### On the density, mean nearest-neighbour distance and band gap of crystals that contain selenium

For 14 crystals that contain selenium, the density, mean nearest-neighbour distance and band gap were computed with VASP using r2SCAN+rVV10. The values are collected in the table below. As for the mean atomic mass, it follows from the formula alone and is not a product of the calculations.

| crystal | structure | density (g/cm³) | mean nearest-neighbour distance (Å) | mean atomic mass (u) | band gap (eV) |
|---|---|---|---|---|---|
| SnSe2 | I4/mcm | 6.0 | 2.629 | 92.22 | 0.00 |
| Nb4Te7Se | Cm | 6.9 | 2.740 | 111.98 | 0.00 |
| Ni3Se2 | R32 | 7.5 | 2.348 | 66.80 | 0.00 |
| CrNi2Se4 | P-42m | 5.4 | 2.266 | 69.32 | 0.00 |
| Mo2Sn2Se3S5 | Cm | 5.0 | 2.457 | 68.88 | 0.00 |
| Ta2WMoSe8 | Pmm2 | 8.2 | 2.552 | 106.12 | 0.00 |
| CrAgP2Se6 | C2 | 5.0 | 2.302 | 69.56 | 0.77 |
| CrCu2Se4 | P-42m | 5.3 | 2.292 | 70.71 | 0.15 |
| GaTlSe2 | I4/mcm | 6.9 | 2.632 | 108.01 | 0.75 |
| GeSeS | P-3m1 | 4.8 | 2.483 | 61.22 | 0.00 |
| WMoTe2Se2 | P3m1 | 8.3 | 2.601 | 115.49 | 0.85 |
| RuSe2 | Pa-3 | 8.1 | 2.476 | 86.34 | 0.46 |
| WMo3Te7Se | P3m1 | 8.0 | 2.694 | 120.32 | 0.64 |
| ZnSe | NiAs type | 6.4 | 2.658 | 72.18 | 0.00 |

Broadly speaking, mean atomic mass and density move together: the crystals whose mean atomic mass is higher mostly show a higher density. The tendency is not without exceptions. Thus SnSe2 has a higher mean atomic mass than Ni3Se2 (92.22 u against 66.80 u), yet its density is lower: 6.0 g/cm³ compared with 7.5 g/cm³. Heavier atoms would by themselves make SnSe2 denser than Ni3Se2. The volume per atom, however, is 25.528 Å³ for SnSe2 and only 14.696 Å³ for Ni3Se2, and because density is mass over volume per atom, the larger volume gives SnSe2 the lower density.